### Defect formation energy, maximum shift of a host atom and outward shift of the neighbours of antimony vacancies in crystals that contain antimony

Each row gives the calculated defect formation energy, maximum shift of a host atom and outward shift of the neighbours of one of 11 antimony vacancies in crystals that contain antimony (MACE-MPA-0, MACE 0.3.16).

| crystal | crystal structure | defect | defect formation energy (eV) | max. shift of a host atom (Å) | mean outward shift of neighbours (Å) |
|---|---|---|---|---|---|
| GaSb | zinc blende | Sb vacancy, cell of 31 atoms | 2.38 | 0.637 | −0.64 |
| Ga2SbAs | P3m1 | Sb vacancy (site 1 of 3), cell of 35 atoms | 2.13 | 1.102 | −0.44 |
| Zr4GeSb7 | Pm | Sb vacancy (site 7 of 7), cell of 23 atoms | 1.04 | 0.269 | −0.07 |
| GeSnSb4Te8 | P-1 | Sb vacancy (site 1 of 2), cell of 27 atoms | 0.39 | 0.199 | −0.05 |
| Li3Sb | Fm-3m | Sb vacancy, cell of 63 atoms | 0.51 | 0.206 | −0.01 |
| Li6SbAs | R-3m | Sb vacancy, cell of 31 atoms | 3.40 | 0.229 | 0.07 |
| MgCuSb | I-4m2 | Sb vacancy, −1.5% biaxial strain in the (001) plane, cell of 23 atoms | 2.34 | 0.172 | 0.09 |
| PtSb | NiAs type | Sb vacancy, cell of 31 atoms | 1.68 | 0.144 | 0.13 |
| Sb | R-3m | Sb vacancy, cell of 31 atoms | 1.11 | 0.154 | 0.13 |
| La2BiSb | R-3m | Sb vacancy, cell of 27 atoms | 2.85 | 0.155 | 0.15 |
| PbSb2O6 | P-31m | Sb vacancy, cell of 26 atoms | 11.74 | 0.249 | 0.22 |

Broadly, maximum shift of a host atom and outward shift of the neighbours run opposite, so a larger maximum shift of a host atom usually means a smaller outward shift of the neighbours. Compare the Sb vacancy in PbSb2O6 and the Sb vacancy in MgCuSb: the maximum shift of a host atom is 0.249 Å against 0.172 Å, so larger for the Sb vacancy in PbSb2O6, but the outward shift of the neighbours of the Sb vacancy in PbSb2O6, 0.22 Å, is larger than the 0.09 Å of the Sb vacancy in MgCuSb. The largest maximum shift of a host atom belongs to the Sb vacancy in Ga2SbAs (1.102 Å), the smallest to the Sb vacancy in PtSb (0.144 Å).

The defects are neutral, and their energies are for atoms exchanged with the pure elements.